# Density, band gap and mean nearest-neighbour distance: calculated values for crystals that contain tungsten

Below are the density, band gap and mean nearest-neighbour distance of 12 crystals that contain tungsten. Each value was computed with LDA+U in VASP 6.6.1.

| crystal | structure | density (g/cm³) | band gap (eV) | mean nearest-neighbour distance (Å) |
|---|---|---|---|---|
| WO2 | P4_2/mnm | 11.05 | 0.00 | 1.96 |
| YbWSnO6 | P4mm | 8.09 | 0.00 | 1.97 |
| YbTiWO6 | P4mm | 7.49 | 0.00 | 1.94 |
| WO3 | P6/mmm | 6.46 | 0.47 | 1.90 |
| WTeO6 | P4mm | 6.29 | 0.72 | 1.86 |
| Cu2WSe2S2 | Fmm2 | 6.03 | 1.15 | 2.27 |
| W2MoO9 | Cmmm | 5.68 | 0.38 | 1.89 |
| HfWO5 | I4mm | 5.55 | 1.36 | 1.86 |
| WSnO5 | I4mm | 4.92 | 2.12 | 1.85 |
| WMo2O9 | Cmmm | 4.90 | 0.31 | 1.89 |
| WSiO5 | I4mm | 4.74 | 1.55 | 1.71 |
| TiWO5 | I4mm | 4.26 | 0.77 | 1.84 |

No crystal in the table exceeds the mean nearest-neighbour distance of Cu2WSe2S2, which is 2.27 Å, and none falls below that of WSiO5, which is 1.71 Å. Crystals with a larger mean nearest-neighbour distance tend to have a higher density. Compare Cu2WSe2S2 (mean nearest-neighbour distance 2.27 Å, density 6.03 g/cm³) with YbTiWO6 (mean nearest-neighbour distance 1.94 Å, density 7.49 g/cm³). The mean nearest-neighbour distance is larger for Cu2WSe2S2, but the density is lower, contrary to the tendency. The mean nearest-neighbour distance hardly differs between WO2 and YbTiWO6, 1.96 Å against 1.94 Å, whereas the density differs clearly, 11.05 g/cm³ against 7.49 g/cm³. Whether every crystal listed here can actually be made is not settled by such calculations, and some are known only on paper.